### Calculated band gaps of crystals of three elements

The table lists the calculated band gaps of 8 crystals of three elements, obtained at the RPBE level with PySCF 2.15.1. All crystal structures had been relaxed beforehand using LDA. The mean atomic mass in the table was not a result of the calculations. It followed directly from the chemical formula.

| crystal | band gap (eV) | mean atomic mass (u) |
|---|---|---|
| BiSeI (Pnma) | 1.48 | 138 |
| SiPbAs2 (P3m1) | 0.00 | 96 |
| AlInO3 (R3c) | 2.80 | 38 |
| Pb3TeS2 (Cmcm) | 0.00 | 136 |
| CdSiAs2 (P3m1) | 0.00 | 73 |
| SrTiO3 (cubic perovskite) | 1.92 | 37 |
| Pb3TeS2 (Cmmm) | 0.00 | 136 |
| AlGaO3 (R3c) | 4.29 | 29 |

Broadly, the crystals with the higher mean atomic masses were those with the smaller band gaps. A counterexample came from BiSeI and SiPbAs2: with 138 u the mean atomic mass of BiSeI was higher than the 96 u of SiPbAs2, but its band gap of 1.48 eV was larger than 0.00 eV. The 3 crystals that contain oxygen had a mean band gap of 3.00 eV, the rest one of 0.30 eV.